Crystals of two elements and their calculated degree of spin polarisation near the Fermi level and density

The following table covers 6 crystals of two elements. Their degree of spin polarisation near the Fermi level and density are not measured values but results of r2SCAN+rVV10 calculations that I carried out with the unnamed code.

```json
[
  {"crystal": "MnRu (CsCl type)", "degree of spin polarisation (%)": 62, "density (g/cm³)": 9.754},
  {"crystal": "FeNi3 (Cu3Au type)", "degree of spin polarisation (%)": 55, "density (g/cm³)": 8.968},
  {"crystal": "FeBr2 (CdI2 type)", "degree of spin polarisation (%)": 100, "density (g/cm³)": 4.853},
  {"crystal": "LiNi8 (I4/mmm)", "degree of spin polarisation (%)": 76, "density (g/cm³)": 8.426},
  {"crystal": "CoCu (CsCl type)", "degree of spin polarisation (%)": 65, "density (g/cm³)": 9.231},
  {"crystal": "FeIr3 (Cu3Au type)", "degree of spin polarisation (%)": 25, "density (g/cm³)": 19.159}
]
```

The table shows a general trend of lower densities in crystals with higher degrees of spin polarisation near the Fermi level. MnRu does not fit this tendency: its degree of spin polarisation near the Fermi level is higher than that of FeNi3 (62 % against 55 %), yet its density is higher (9.754 g/cm³ against 8.968 g/cm³). Among these crystals, the density reaches its maximum of 19.159 g/cm³ for FeIr3 and its minimum of 4.853 g/cm³ for FeBr2.